### Values of work function and density of states near the Fermi level across films that contain thorium

Below are calculated work function and density of states near the Fermi level for 12 films that contain thorium. The method throughout is PBEsol, and the code is VASP.

```
crystal                              film  work function (eV)  DOS within 0.2 eV of the Fermi level (states/eV per atom)
Th3Sc2N5(001)     13 Å, Sc at the surface                2.90                                                        0.2
Th3Sc2Ge10(001)   10 Å, Sc at the surface                3.89                                                        0.5
Th2CoIr(001)       8 Å, Ir at the surface                3.66                                                        0.7
Th2Cu3Au(10-11)   10 Å, Au at the surface                3.71                                                        0.8
Th2SiGe(010)      12 Å, Th at the surface                3.45                                                        0.9
ThCo(001)          8 Å, Co at the surface                3.40                                                        0.9
ThNi(100)         14 Å, Th at the surface                2.81                                                        1.0
Th3Cd4Hg2(11-20)   7 Å, Cd at the surface                3.99                                                        1.1
ThCd2(11-20)       8 Å, Th at the surface                4.04                                                        1.1
Th4AlGa(101)       9 Å, Ga at the surface                3.30                                                        1.2
Th4AgAu(101)       9 Å, Au at the surface                3.40                                                        1.3
Th2Cu(101)         9 Å, Cu at the surface                3.29                                                        1.3
```

Knowing the work function of a crystal here does not tell you much about its density of states near the Fermi level. The work function ranges from 2.81 eV for ThNi(100) up to 4.04 eV for ThCd2(11-20).